We calculated the density of states near the Fermi level and net spin moment per atom of 6 sheets that contain vanadium with LDA in GPAW, and the table collects the results. The geometries come from an earlier relaxation with PBEsol.

| crystal | DOS within 0.2 eV of the Fermi level (states/eV per atom) | net moment per atom (μB) |
|---|---|---|
| TaVAs2Br2 | 1.08 | 0.000 |
| VTeSe | 0.92 | 0.146 |
| V2Te3S | 0.83 | 0.189 |
| V2SeS3 | 0.78 | 0.000 |
| VSn2S6 | 0.45 | 0.102 |
| VSnSe2S2 | 0.45 | 0.000 |

Sorting the crystals by net spin moment per atom gives no clear pattern in their density of states near the Fermi level.